Runs in VASP with PBE gave the change in volume per atom, distance to the site's neighbours and maximum gap near the Fermi level of the 13 point defects in crystals that contain lithium listed in the table.

```
crystal    crystal structure                                                              defect  change in volume (%)  mean distance to neighbours (Å)  max. gap near the Fermi level (eV)
LiMgP                  P-62m                                                            5.56% Te                  2.31                           2.8788                                 0.3
LiCuO                 I4/mmm                                          Cd-doped, cell of 36 atoms                  1.81                           2.7252                                 0.8
LiZnN           half-Heusler                                          Hg-doped, cell of 48 atoms                  4.75                           2.4111                                 0.7
LiAgF2                 I-42d                                          Pb-doped, cell of 32 atoms                  6.03                           2.3523                                 1.5
LiScBi2O7                 C2                                                             7.14% N                  1.15                           2.2138                                 0.5
Li2ZnSnO4               C2/m                                                            12.5% Mg                  2.17                           2.1628                                 1.8
LiInO2              I4_1/amd                                                            12.5% Zn                  2.07                           2.1592                                 1.4
Li4H3BrO3             P2_1/m                                                            12.5% Co                 -0.07                           2.1480                                 2.4
Li8HfO6                  R-3                                                             16.7% N                  2.92                           2.1030                                 3.7
NaLiNb2O6                 R3                                          Sn-doped, cell of 40 atoms                  0.89                           2.0561                                 3.2
NaLiTa2O6                 R3                                          Nb-doped, cell of 40 atoms                  0.00                           2.0089                                 3.3
LiPF6                    R-3  As-doped, +3% biaxial strain in the (0001) plane, cell of 32 atoms                  1.29                           1.7695                                 5.1
NaLiCl2O8               Amm2                                           S-doped, cell of 24 atoms                  2.30                           1.4832                                 5.4
```

Of the crystals in the table, S-doped NaLiCl2O8 had the largest maximum gap near the Fermi level (5.4 eV) and LiMgP with 5.56% Te the smallest maximum gap near the Fermi level (0.3 eV). Crystals with a larger maximum gap near the Fermi level mostly had a smaller distance to the site's neighbours. Cd-doped LiCuO and LiScBi2O7 with 7.14% N were one exception. Although Cd-doped LiCuO had the larger maximum gap near the Fermi level (0.8 eV, against 0.5 eV for LiScBi2O7 with 7.14% N), its distance to the site's neighbours of 2.7252 Å was larger than the 2.2138 Å of LiScBi2O7 with 7.14% N. For the 3 crystals that contain sodium, the mean maximum gap near the Fermi level came to 4.0 eV. For the remaining crystals it came to 1.8 eV.